Crystals of three elements: calculated band gap and effective electron mass

In the table below are the band gap and effective electron mass of 12 crystals of three elements. These values were not taken from elsewhere but calculated by us with r2SCAN in GPAW 26.7.0. The mean atomic mass in the table is not a result of the calculations but follows directly from the formula.

```
crystal                     band gap (eV)  mean atomic mass (u)  electron mass (mₑ)
Cs2PtI6 (Fm-3m)                      0.71                 135.8                0.41
Tl2CO3 (P6_3/mcm)                    0.84                  78.1                0.37
SrGa2Se4 (Cccm)                      2.25                  77.6                0.37
Ga2HgS4 (Aem2)                       1.48                  66.9                0.21
AlGaSe3 (C2/m)                       0.77                  66.7                0.11
CsZnCl3 (cubic perovskite)           2.04                  60.9                0.25
Ag3PS4 (I-42m)                       1.35                  60.4                0.23
ZnSiCl6 (P3)                         2.22                  38.3                1.41
ZnBe2Cl6 (C222)                      5.50                  32.9                0.69
K2CO3 (C2/c)                         4.65                  23.0                0.59
CaSiF6 (Fm-3m)                       8.31                  22.8                0.63
AlBN2 (Pca2_1)                       5.33                  16.5                0.69
```

The largest effective electron mass in the table belongs to ZnSiCl6 (1.41 mₑ), and the smallest to AlGaSe3 (0.11 mₑ). The table suggests that a larger effective electron mass goes, more often than not, with a larger band gap. Against this trend, Cs2PtI6 combines a larger effective electron mass than Ga2HgS4 (0.41 mₑ versus 0.21 mₑ) with a band gap that is smaller (0.71 eV versus 1.48 eV). With an effective electron mass of 1.41 mₑ against 0.63 mₑ for CaSiF6, ZnSiCl6 too has the larger effective electron mass of its pair, and yet its band gap, at 2.22 eV, is smaller than the 8.31 eV found for CaSiF6. If we group together the 3 crystals that contain chlorine, their mean effective electron mass comes to 0.78 mₑ, while the other crystals average 0.40 mₑ.